Calculated gap between filled and empty levels, maximum shift of a host atom and outward shift of the neighbours for point defects in crystals that contain selenium

This table reports calculated gap between filled and empty levels, maximum shift of a host atom and outward shift of the neighbours for 6 point defects in crystals that contain selenium. The calculations used r2SCAN+D3(BJ) in VASP.

```
crystal	crystal structure	defect	gap between filled and empty levels (eV)	max. shift of a host atom (Å)	mean outward shift of neighbours (Å)
W2TeSeS2	P3m1	W vacancy (next to 3 S and 3 Te), cell of 23 atoms	0.00	0.34	0.0
BiSb3Se6	R3m	Sb vacancy (site 1 of 3), cell of 29 atoms	0.00	0.32	0.0
Bi2Sb2Te5Se	Pm	Te-on-Sb antisite (next to 1 Se and 5 Te), cell of 30 atoms	0.00	0.17	0.0
GaInSe2	R3m	In-on-Ga antisite, cell of 28 atoms	0.95	0.16	0.2
In2TeSe	Pmn2_1	Se-on-Te antisite (site 1 of 2), cell of 32 atoms	0.68	0.07	-0.1
WMoTe2SeS	Cm	Mo-on-W antisite (site 2 of 2), cell of 24 atoms	0.81	0.01	0.0
```

The data show a tendency for the gap between filled and empty levels to be smaller in crystals whose maximum shift of a host atom is larger. The In-on-Ga antisite in GaInSe2 and the Se-on-Te antisite in In2TeSe run counter to this trend. The maximum shift of a host atom is 0.16 Å for the In-on-Ga antisite in GaInSe2 and 0.07 Å for the Se-on-Te antisite in In2TeSe, whereas the gap between filled and empty levels is 0.95 eV and 0.68 eV, so that the gap between filled and empty levels of the In-on-Ga antisite in GaInSe2 is larger despite its larger maximum shift of a host atom.